Crystals of space group Pmm2 that contain selenium: calculated bulk modulus, lattice parameter a, minimum optical phonon frequency and Poisson's ratio

In a series of UPET calculations with PET-MAD-S 1.6, the bulk modulus, lattice parameter a, minimum optical phonon frequency and Poisson's ratio were determined for 11 crystals of space group Pmm2 that contain selenium, and the table summarizes the outcome.

| crystal | bulk modulus (GPa) | a (Å) | min. optical phonon at Γ (cm⁻¹) | Poisson's ratio |
|---|---|---|---|---|
| Hg4TeSe3 | 43 | 4.45 | 20.29 | 0.3727 |
| Hg4SeS3 | 52 | 4.24 | 20.81 | 0.3875 |
| MgCdHg2Se4 | 47 | 4.34 | 21.26 | 0.3638 |
| Mg2Cd4Te5Se | 38 | 4.56 | 24.23 | 0.3556 |
| Be2Cd4Te5Se | 46 | 4.31 | 28.39 | 0.3129 |
| Zn2Cd4Te5Se | 42 | 4.46 | 28.50 | 0.3213 |
| TlCuSeS | 62 | 4.07 | 45.33 | 0.3573 |
| MgPbTeSe | 33 | 4.41 | 52.76 | 0.2735 |
| Zn4TeSe2S | 59 | 4.04 | 60.37 | 0.2865 |
| GaCuSeS | 72 | 3.78 | 74.00 | 0.3068 |
| BeCdSeS | 68 | 3.77 | 86.31 | 0.3042 |

The Poisson's ratio and the minimum optical phonon frequency broadly move in opposite directions, so that crystals whose Poisson's ratio is higher usually have a lower minimum optical phonon frequency. Not all crystals follow the trend, as TlCuSeS and Be2Cd4Te5Se show. The Poisson's ratio is higher for TlCuSeS (0.3573 versus 0.3129), but the minimum optical phonon frequency of TlCuSeS, 45.33 cm⁻¹, is higher than that of Be2Cd4Te5Se, 28.39 cm⁻¹. The same kind of deviation also occurs for GaCuSeS relative to MgPbTeSe, where a higher Poisson's ratio (0.3068 versus 0.2735) is accompanied by a minimum optical phonon frequency that is higher (74.00 cm⁻¹ versus 52.76 cm⁻¹). Within the table, Hg4SeS3 has the highest Poisson's ratio, at 0.3875, while MgPbTeSe has the lowest, at 0.2735. The calculations leave open whether each crystal can be made in practice, and some of them exist only on paper.